The table below lists the minimum direct gaps of 6 crystals of space group Cm that contain oxygen, calculated with r2SCAN+D3(BJ) in GPAW. All geometries come from an earlier relaxation with PBEsol. Unlike the other columns, the mean atomic mass is taken from the formula rather than calculated.

| crystal | mean atomic mass (u) | minimum direct gap (eV) |
|---|---|---|
| Ga2SiGeO7 | 32.01 | 3.474 |
| AlGa3O6 | 33.21 | 3.478 |
| In2SiGeO7 | 40.21 | 3.196 |
| LaAs3O8 | 40.97 | 2.990 |
| Ga3InO6 | 42.00 | 2.618 |
| AlIn3O6 | 46.74 | 1.893 |

The largest minimum direct gap in the table belongs to AlGa3O6 (3.478 eV), the smallest to AlIn3O6 (1.893 eV). Crystals with a larger minimum direct gap mostly have a lower mean atomic mass, though not in every case. One exception: AlGa3O6 has the larger minimum direct gap (3.478 eV against 3.474 eV for Ga2SiGeO7), yet its mean atomic mass (33.21 u) is higher than that of Ga2SiGeO7 (32.01 u). Averaged over the 3 crystals that contain indium, the minimum direct gap is 2.569 eV, against 3.314 eV for the rest.